The table lists the electron affinity, ionisation energy and minimum direct gap of 14 films that contain silicon, which we calculate with RPBE in GPAW 26.7.0. The structures come from a prior relaxation with PBE.

```
crystal         crystal structure              film  electron affinity (eV)  ionisation energy (eV)  minimum direct gap (eV)
SnSiO4(010)                  Cmmm             9.8 Å                    5.54                   6.844                    1.354
Si3N4(0001)                P6_3/m             4.4 Å                    4.38                   5.583                    1.291
SiO2(010)                      Cc             8.8 Å                    4.28                   6.127                    1.844
Si2GeC(11-20)                P3m1             8.7 Å                    4.23                   4.395                    0.279
SiSnC2(11-20)              P6_3mc             6.7 Å                    4.17                   4.739                    0.731
SiSn(0001)                  P-6m2  21.1 Å, H-capped                    3.94                   4.211                    0.272
SiGeO4(110)                C222_1            10.2 Å                    3.91                   7.989                    4.159
SiGeN2O(001)                 P2_1             9.7 Å                    3.74                   6.324                    2.832
ZnSiN2(010)                Pna2_1             9.5 Å                    3.48                   5.944                    2.658
ZrSiO4(001)                I4_1/a             8.0 Å                    3.43                   7.254                    3.912
SiGeSn2(11-20)                R3m   8.7 Å, H-capped                    3.42                   4.419                    1.069
TiSiC2(11-20)                P3m1             6.5 Å                    3.24                   4.043                    0.811
SiC(10-10)               wurtzite  13.4 Å, H-capped                    2.20                   4.867                    2.963
SiCO4(110)                 C222_1             4.5 Å                    1.41                   8.109                    6.811
```

The minimum direct gap ranges from 0.272 eV for SiSn(0001) to 6.811 eV for SiCO4(110). A larger minimum direct gap tends to go with a higher ionisation energy in this set.

One exception involves SiC(10-10) and SnSiO4(010). The minimum direct gap of SiC(10-10) is larger (2.963 eV against 1.354 eV), but its ionisation energy is lower (4.867 eV against 6.844 eV). Averaged over the 6 crystals that contain oxygen, the minimum direct gap comes to 3.485 eV, against 1.259 eV for the rest.